The electron affinity, ionisation energy and band gap of 10 films that contain gallium are given in the table. All of them were obtained from calculations with HSE06 in VASP. The crystal structures themselves had been relaxed beforehand with a different method, PBEsol.

<table>
<tr><th>crystal</th><th>crystal structure</th><th>film</th><th>electron affinity (eV)</th><th>ionisation energy (eV)</th><th>band gap (eV)</th></tr>
<tr><td>Ga4InAs5(100)</td><td>I-4</td><td>4.6 Å</td><td>4.021</td><td>5.0</td><td>1.0</td></tr>
<tr><td>GaCuTe2(110)</td><td>–</td><td>8 Å, Te at the surface</td><td>3.665</td><td>5.3</td><td>1.6</td></tr>
<tr><td>Ga10Hg5Se6S4(010)</td><td>–</td><td>9 Å, S at the surface</td><td>3.903</td><td>5.3</td><td>1.4</td></tr>
<tr><td>GaIn2As3(100)</td><td>Imm2</td><td>8.4 Å</td><td>3.630</td><td>5.3</td><td>1.7</td></tr>
<tr><td>GaIn2As2P(11-20)</td><td>P3m1</td><td>6.2 Å</td><td>4.441</td><td>5.4</td><td>1.0</td></tr>
<tr><td>GaCuTeS(11-20)</td><td>R3m</td><td>7.9 Å</td><td>3.856</td><td>5.5</td><td>1.6</td></tr>
<tr><td>ScGa2InN4(11-20)</td><td>P3m1</td><td>8.4 Å</td><td>3.151</td><td>5.5</td><td>2.4</td></tr>
<tr><td>GaBP2(11-20)</td><td>P3m1</td><td>7.0 Å</td><td>3.930</td><td>5.6</td><td>1.6</td></tr>
<tr><td>GaInAsP(11-20)</td><td>R3m</td><td>4.1 Å</td><td>3.336</td><td>5.8</td><td>2.4</td></tr>
<tr><td>AlGaInP3(11-20)</td><td>P3m1</td><td>5.9 Å</td><td>4.697</td><td>5.9</td><td>1.2</td></tr>
</table>

There is a tendency for a larger band gap to go with a smaller electron affinity. It is a tendency, not a strict rule. An example that does not fit is AlGaInP3(11-20), whose band gap of 1.2 eV is larger than the 1.0 eV of Ga4InAs5(100), while its electron affinity, at 4.697 eV, is larger than the 4.021 eV of Ga4InAs5(100).